Below are 8 films with (001) faces that contain sulfur. For each, the table gives mean nearest-neighbour distance and surface energy, calculated with MACE-MPA-0+D3(BJ) in MACE.

| crystal | crystal structure | film | mean nearest-neighbour distance (Å) | surface energy (J/m²) |
|---|---|---|---|---|
| HfSO(001) | P2_13 | 5.6 Å | 2.103 | 1.7 |
| SnSO(001) | P2_13 | 8.6 Å | 2.155 | 1.2 |
| PtSnS(001) | P2_13 | 6.1 Å | 2.423 | 0.8 |
| InS(001) | Pnnm | 5.9 Å | 2.461 | 0.8 |
| MgS(001) | rock salt | 7.8 Å | 2.526 | 0.7 |
| CdBiS2Cl(001) | Pnma | 12.5 Å | 2.595 | 0.6 |
| Na2S(001) | Pnma | 4.2 Å | 2.644 | 0.6 |
| SnS2(001) | Fd-3m | 5.2 Å | 2.484 | 0.6 |

Look at surface energy and mean nearest-neighbour distance side by side. A higher surface energy usually comes with a smaller mean nearest-neighbour distance. Not every crystal fits. MgS(001) has a higher surface energy than SnS2(001) (0.7 J/m² against 0.6 J/m²), but a larger mean nearest-neighbour distance (2.526 Å against 2.484 Å).